# Minimum optical phonon frequency, volume per atom and maximum zone-centre phonon frequency without LO shift across crystals that contain nitrogen

Let's start with the table. It has 7 crystals that contain nitrogen, and the minimum optical phonon frequency, volume per atom and maximum zone-centre phonon frequency without LO shift for each come from calculations with r2SCAN in VASP.

| crystal | min. optical phonon at Γ (cm⁻¹) | volume per atom (Å³) | max. phonon at Γ, no LO shift (cm⁻¹) |
|---|---|---|---|
| Ti2CN (P-3m1) | 244.5 | 9.9 | 743.96 |
| Sc3GaN4 (P-6m2) | 146.4 | 12.9 | 675.78 |
| CaZrN2 (R-3m) | 132.6 | 13.3 | 615.45 |
| Ca2MgPN (P4/mmm) | -49.3 | 18.7 | 590.36 |
| Sc4GaN5 (I4/m) | 85.5 | 11.1 | 584.80 |
| LuSc2N3 (Immm) | 176.7 | 12.1 | 566.81 |
| KMgScN2 (P-4m2) | 55.9 | 19.2 | 506.57 |

The volume per atom spans from 9.9 Å³ for Ti2CN up to 19.2 Å³ for KMgScN2. If you sort by volume per atom, the minimum optical phonon frequency mostly goes down, so a larger volume per atom tends to come with a lower minimum optical phonon frequency. Not every crystal fits, though. Sc3GaN4 has a volume per atom of 12.9 Å³ against 11.1 Å³ for Sc4GaN5, but its minimum optical phonon frequency, at 146.4 cm⁻¹, is higher than the 85.5 cm⁻¹ of Sc4GaN5.

The table lists imaginary phonon frequencies as negative numbers. So wherever a negative value shows up, the structure is not stable in this form.